## Data brief: volume per atom and density of crystals of three elements

For 12 crystals of three elements, the volume per atom and density were calculated with PET-MAD-S 1.6 using UPET. The results are tabulated below.

| crystal | structure | volume per atom (Å³) | density (g/cm³) |
|---|---|---|---|
| Cr2MoO9 | Cmmm | 13.360 | 3.6 |
| Ni2CuSn | Heusler | 12.952 | 9.6 |
| ScGaO3 | R-3 | 10.658 | 5.1 |
| Cd2SO | P4/mmm | 16.739 | 6.8 |
| Al5C3N | P6_3/mmc | 11.152 | 3.1 |
| ZrSiO4 | I4_1/a | 9.846 | 5.2 |
| Zn3As2P4 | P-43m | 19.883 | 4.4 |
| Zr3Mo2N5 | R-3m | 11.305 | 7.9 |
| LuYO3 | P3m1 | 13.111 | 7.9 |
| KSbO3 | R-3 | 15.453 | 4.5 |
| TiZnH6 | R-3m | 6.273 | 3.9 |
| Hf3MoN4 | Pmn2_1 | 11.337 | 12.6 |

Sorting by the density did not bring the volume per atom into any clear order here. Density in g/cm³ was computed as 1.6605 times the ratio of mean atomic mass (u) to volume per atom (Å³). The largest volume per atom in the table belonged to Zn3As2P4 (19.883 Å³), the smallest to TiZnH6 (6.273 Å³).